A comparison of volume per atom and density across crystals that contain carbon

Calculations with SevenNet-0 in SevenNet 0.13.0 provide the volume per atom and density of 8 crystals that contain carbon, which are set out in the table below. The mean atomic mass listed in the table is not a result of the calculations but follows directly from the chemical formula.

```
crystal     structure  volume per atom (Å³)  density (g/cm³)  mean atomic mass (u)
Si3C             P3m1                  14.3             2.79                  24.1
SiGeSnC3           Cm                  13.1             5.41                  42.6
TiMo2CN2        P-6m2                  10.3             7.48                  46.6
ZrNb2C3         P-3m1                  12.0             7.25                  52.2
Nb6AsC5         P-31m                  12.6             7.58                  57.7
Si2Ge3Sn2C         Pm                  22.0             4.94                  65.4
TiTa4WC6         C2/m                  11.0            12.97                  85.6
Ge3Sn4C         P-43m                  25.9             5.66                  88.1
```

Of all the crystals listed, Ge3Sn4C shows the largest volume per atom (25.9 Å³), while the smallest volume per atom belongs to TiMo2CN2 (10.3 Å³). Looking across the table, the volume per atom is mostly smaller where the density is higher, even if this does not hold for every pair of crystals. An exception can be seen in Ge3Sn4C compared with Si3C, since Ge3Sn4C has a higher density (5.66 g/cm³ as opposed to 2.79 g/cm³) but a larger volume per atom (25.9 Å³ as opposed to 14.3 Å³). Since density is the mean atomic mass divided by the volume per atom, the heavier atoms of Ge3Sn4C, averaging 88.1 u against 24.1 u for Si3C, make it the denser of the two despite its larger volume per atom.